Crystals of space group P3m1 that contain carbon: transverse speed of sound and longitudinal speed of sound

The table lists the transverse speed of sound and longitudinal speed of sound of 8 crystals of space group P3m1 that contain carbon, calculated with PET-OMat-S in UPET. The mean atomic mass column follows directly from each formula and was not calculated.

| crystal | mean atomic mass (u) | transverse speed of sound (km/s) | longitudinal speed of sound (km/s) |
|---|---|---|---|
| HfSiC2 | 57.65 | 2.717 | 5.619 |
| Ge5C3 | 49.90 | 3.093 | 5.643 |
| NbW2CN2 | 83.44 | 3.904 | 6.831 |
| TaSi2C3 | 45.53 | 4.095 | 7.287 |
| NbAlC2 | 35.98 | 4.301 | 8.095 |
| SiSnC2 | 42.70 | 4.684 | 7.671 |
| Si5C | 25.41 | 4.939 | 8.486 |
| VMoC2 | 42.73 | 5.059 | 8.904 |

As a tendency, a higher transverse speed of sound goes with a higher longitudinal speed of sound. For SiSnC2 and NbAlC2 the order is different: SiSnC2 has the higher transverse speed of sound (4.684 km/s versus 4.301 km/s), while its longitudinal speed of sound (7.671 km/s) is lower than that of NbAlC2 (8.095 km/s). Values of longitudinal speed of sound range from 5.619 km/s for HfSiC2 to 8.904 km/s for VMoC2.